The table below lists 6 point defects in crystals that contain tungsten with their defect formation energy and density of states near the Fermi level, all of them calculated with r2SCAN in the unnamed plane-wave code.

```
crystal    crystal structure                                                           defect  defect formation energy (eV)  DOS within 0.4 eV of the Fermi level (states/eV per atom)
W2MoSi5Ge                 Cm  Si vacancy (next to 1 Ge, 1 Mo, 4 Si and 4 W), cell of 26 atoms                           2.7                                                        0.3
Pt2W                    Immm                                     Pt vacancy, cell of 26 atoms                           2.4                                                        0.5
TiW2B6                  R-3m                               W-on-Ti antisite, cell of 36 atoms                           3.7                                                        0.4
W4Si5Ge3                Amm2              W vacancy (next to 6 Ge and 4 Si), cell of 23 atoms                           2.7                                                        0.2
W7Mo                    C2/m                                 H interstitial, cell of 33 atoms                           0.8                                                        0.4
W5Mo2C7                   Cm                                 H interstitial, cell of 43 atoms                           0.6                                                        0.1
```

The W-on-Ti antisite in TiW2B6 comes out with the highest defect formation energy in the table, 3.7 eV, while the H interstitial in W5Mo2C7 has the lowest, 0.6 eV. Knowing the defect formation energy of a crystal here doesn't tell you much about its density of states near the Fermi level, since the two aren't related in any obvious way. If you split the table, the 3 crystals that contain molybdenum come to a mean defect formation energy of 1.4 eV, and the rest to 2.9 eV. All the defects are neutral, with energies taken for atoms exchanged with the pure elements.